Results for crystals of space group I-4m2 that contain nitrogen: Debye temperature, elastic constant C11 and elastic constant C13

Below are the Debye temperature, elastic constant C11 and elastic constant C13 of 8 crystals of space group I-4m2 that contain nitrogen. They were calculated with UPET 0.3.1, using PET-OMat-S.

| crystal | elastic Debye temperature (K) | C11 (GPa) | C13 (GPa) |
|---|---|---|---|
| In5As2N3 | 258.4 | 124.35 | 68 |
| AlGa2As2N | 384.9 | 158.43 | 59 |
| In3As2N | 254.7 | 112.69 | 49 |
| Al3As2N | 481.9 | 180.45 | 66 |
| Ti2Mo2CN | 492.4 | 411.50 | 123 |
| AlIn2N3 | 472.4 | 256.00 | 113 |
| Ga3As2N | 369.5 | 160.62 | 54 |
| Sc5Al2InN8 | 524.7 | 238.10 | 120 |

The highest Debye temperature was found for Sc5Al2InN8, at 524.7 K. The lowest Debye temperature belonged to In3As2N, at 254.7 K. As a tendency, the elastic constant C11 was higher for crystals with a higher Debye temperature. AlGa2As2N and Ga3As2N did not follow this tendency. AlGa2As2N had the higher Debye temperature of the two (384.9 K against 369.5 K), but its elastic constant C11 of 158.43 GPa was lower than the 160.62 GPa of Ga3As2N. Of the entries, 5 contain arsenic. Their mean Debye temperature was 349.9 K, compared with 496.5 K for the others. For Al3As2N 481.9 K, Ga3As2N 369.5 K, In3As2N 254.7 K, in which one element moved down its group, the Debye temperature went down at every step.